### Computed values of elastic constant C11 and lattice parameter a for crystals with the hcp structure

The table lists the elastic constant C11 and lattice parameter a of 9 crystals with the hcp structure, all calculated with MEAM in LAMMPS 22 Jul 2025.

```
crystal,C11 (GPa),a (Å)
Al,129.4,2.83
Ti,170.6,2.95
Ni,335.0,2.48
Co,323.0,2.50
Y,78.0,3.65
Li,20.8,3.11
Mg,63.1,3.21
Pt,403.5,2.76
Pd,283.4,2.74
```

In most cases, a higher elastic constant C11 went with a smaller lattice parameter a. The tendency did not hold for Y and Li. Y had an elastic constant C11 of 78.0 GPa and a lattice parameter a of 3.65 Å, while Li had 20.8 GPa and 3.11 Å, so the higher elastic constant C11 came with the larger lattice parameter a. The largest lattice parameter a in the table, 3.65 Å, was found for Y. The smallest, 2.48 Å, was found for Ni.